The 9 crystals that contain selenium in the table below are compared by their minimum direct gap and density, which were computed with the unnamed plane-wave code at the r2SCAN level.

```
crystal               minimum direct gap (eV)  density (g/cm³)
KNaSe (half-Heusler)                    2.572            2.414
SrAlGaSe4 (P4/nbm)                      2.597            4.377
Pb2SeS (R-3m)                           0.665            7.782
K2SeBr6 (Fm-3m)                         2.252            3.652
Zn2SeO (P-4m2)                          0.965            5.721
Ga2Ag2TeSe3 (C2)                        0.804            5.690
Zn2TeSe (P-4m2)                         1.583            5.473
FeSe2 (Pnnm)                            1.320            7.195
ZrSnSe3 (R3m)                           1.292            4.899
```

There is a tendency in the table for a higher density to go together with a smaller minimum direct gap, even if not every crystal fits it. An example that breaks the trend is FeSe2, whose density of 7.195 g/cm³ is higher than the 5.690 g/cm³ of Ga2Ag2TeSe3, but whose minimum direct gap of 1.320 eV is larger than the 0.804 eV of Ga2Ag2TeSe3. The two ends of the range of density are Pb2SeS, with the highest density of 7.782 g/cm³, and KNaSe, with the lowest density of 2.414 g/cm³.